For 6 crystals of space group P4/mmm, the elastic constant C13, formation energy and Poisson's ratio given here were obtained from calculations with r2SCAN, performed in VASP 6.6.1.

```
crystal   C13 (GPa)  formation energy (eV/atom)  Poisson's ratio
Mg3ZnO4      113.06                      -2.671             0.22
Zr3Pd5       113.70                      -0.778             0.36
Cd3BN3        72.05                       0.045             0.37
Hf3Pd5       125.45                      -0.822             0.35
KMg4As2P       8.00                      -0.791             0.32
Ti3Pd5       133.21                      -0.645             0.38
```

The formation energy and the Poisson's ratio vary largely in the same direction: a higher formation energy usually coincides with a higher Poisson's ratio. One deviation concerns Cd3BN3 and Ti3Pd5. The formation energy is higher for Cd3BN3, at 0.045 eV/atom against -0.645 eV/atom, but the Poisson's ratio of Cd3BN3, 0.37, is lower than that of Ti3Pd5, 0.38. Of all the entries, Ti3Pd5 shows the highest Poisson's ratio (0.38), while Mg3ZnO4 shows the lowest Poisson's ratio (0.22). Among the crystals in the table, 3 contain palladium. Their mean Poisson's ratio is 0.36, compared with 0.30 for the remainder. The series Ti3Pd5 0.38, Zr3Pd5 0.36, Hf3Pd5 0.35, in which one element is exchanged for heavier members of its group, shows a Poisson's ratio that decreases at each step.